Calculated net spin moment per atom and band gap on the k-point mesh for crystals of space group P6_3mc that contain oxygen

The table below covers 9 crystals of space group P6_3mc that contain oxygen. The net spin moment per atom and band gap on the k-point mesh in it were calculated with r2SCAN, using VASP 6.6.1. One thing to keep in mind: the structures were relaxed beforehand with a different method, PBE+U. Zero stands for any gap under 0.1 eV.

```
crystal     net moment per atom (μB)  gap on the k-point mesh (eV)
Ba3Fe2WO9                       0.00                          1.92
NbCr3Cu2O8                      0.64                          0.74
K6NiO4                          0.18                          0.71
K6CoO4                          0.00                          0.38
Cs6NiO4                         0.18                          0.28
Na3Tl3FeO4                      0.00                          0.00
RbMnSe2O6                       0.40                          0.00
Ni3Cu2SnO8                      0.14                          0.00
CoAg6O4                         0.29                          0.00
```

Band gap on the k-point mesh and net spin moment per atom don't seem to be connected in any clear way for these crystals.